**Crystals that contain antimony compared by minimum optical phonon frequency and Poisson's ratio**

We start from 11 crystals that contain antimony. For each of them the table gives the minimum optical phonon frequency and Poisson's ratio, calculated at the PET-OMat-S+D3(BJ) level with UPET 0.3.1.

```
crystal         structure  min. optical phonon at Γ (cm⁻¹)  Poisson's ratio
Sb4Te3Se3              Pm                            13.98            0.321
BiSbTe3              P2/m                            37.32            0.302
Al2In3SbP4             Cm                            38.23            0.293
BiSb3Se6              R3m                            20.50            0.292
Al2InSb2As             Cm                            49.19            0.290
Al12BiSb2As3P6         P1                            36.77            0.286
Bi2Sb2Se3S3           R3m                            18.10            0.285
Bi2Sb2Te3Se3           Pm                            35.33            0.275
ScSb3Te2Se4           R3m                            21.50            0.269
Sb6Te7Se2            C2/m                            52.00            0.262
Ga7Sb3As4             R3m                            27.80            0.262
```

We looked for a link between the Poisson's ratio and the minimum optical phonon frequency in this table and found none that is clear. BiSb3Se6 (0.292) and Al2InSb2As (0.290) are close in Poisson's ratio, yet they stand well apart in minimum optical phonon frequency, at 20.50 cm⁻¹ and 49.19 cm⁻¹.